Calculated electron affinity and ionisation energy for films with (100) faces that contain oxygen

For 6 films with (100) faces that contain oxygen we calculated the electron affinity and ionisation energy with PBE+D3(BJ), using CP2K, and the results are collected in the table below.

| crystal | crystal structure | film | electron affinity (eV) | ionisation energy (eV) |
|---|---|---|---|---|
| GeO2(100) | rutile | 8.8 Å | 6.7 | 8.52 |
| SnO2(100) | rutile | 7.2 Å | 6.7 | 8.02 |
| GeSnO4(100) | P-42_1m | 9.2 Å | 6.7 | 7.95 |
| AlInO3(100) | C2/m | 12.8 Å | 4.4 | 6.78 |
| Zn3SO2(100) | Imm2 | 5.2 Å | 4.0 | 5.96 |
| LaBiSe2O(100) | P4/nmm | 8.2 Å | 4.2 | 4.89 |

On the whole, crystals with a higher ionisation energy also tend to have a larger electron affinity, although the trend is not without exceptions. Zn3SO2(100) and LaBiSe2O(100) run against this tendency. Although the ionisation energy of Zn3SO2(100) is higher, 5.96 eV as against 4.89 eV, its electron affinity (4.0 eV) is smaller than that of LaBiSe2O(100) (4.2 eV).